**A look at lattice parameter a and band gap in crystals of space group I4/mcm that contain selenium**

Here are 10 crystals of space group I4/mcm that contain selenium, each with its lattice parameter a and band gap. The numbers come from calculations with r2SCAN, run in VASP 6.6.1.

```
crystal  a (Å)  band gap (eV)
SrSe2     6.46          0.967
GaTlSe2   8.13          0.849
GaSe      7.79          0.275
InSe      8.15          0.227
InAgSe2   7.54          0.212
InAuSe2   7.53          0.000
GaInSe3   7.05          0.000
GaInSe2   8.12          0.000
GaHgSe2   8.05          0.000
AlSe      7.96          0.000
```

The lattice parameter a is largest for InSe (8.15 Å) and smallest for SrSe2 (6.46 Å). Knowing the lattice parameter a of a crystal here says little about its band gap. GaTlSe2 and InSe have nearly the same lattice parameter a, 8.13 Å and 8.15 Å. Their band gap differs clearly, 0.849 eV against 0.227 eV. Look at AlSe 7.96 Å, GaSe 7.79 Å, InSe 8.15 Å. Here one element steps down its group of the periodic table, but the lattice parameter a does not change in a single direction.